Each of the 8 films that contain oxygen in this table has its minimum direct gap and ionisation energy given, calculated with revTPSS in VASP. The crystal structures were relaxed beforehand with PBE, a different method from the one used here.

```
crystal          crystal structure                     film  minimum direct gap (eV)  ionisation energy (eV)
Lu2Sc2SeO5(001)                  –  12 Å, Se at the surface                      0.5                   4.944
Rh2O3(0001)                   R-3c                    9.4 Å                      0.6                   4.943
AlBiO3(001)                   C2/m                   13.5 Å                      1.7                   5.073
TiGe2O6(001)                    C2                   17.6 Å                      4.2                   8.173
Ga2O3(0001)                   R-3c                    4.5 Å                      2.4                   6.174
SiO2(0001)                       –    9 Å, O at the surface                      3.9                   8.440
Ta2O5(010)                    Pmmn                    6.6 Å                      3.0                   5.624
YTaO4(010)                    C2/c                    5.5 Å                      4.3                   7.077
```

The minimum direct gap ranges from 0.5 eV for Lu2Sc2SeO5(001) up to 4.3 eV for YTaO4(010). Crystals with a higher ionisation energy mostly have a larger minimum direct gap too. Compare SiO2(0001) and YTaO4(010). The ionisation energy of SiO2(0001) is higher, 8.440 eV against 7.077 eV, but its minimum direct gap is smaller: 3.9 eV against 4.3 eV.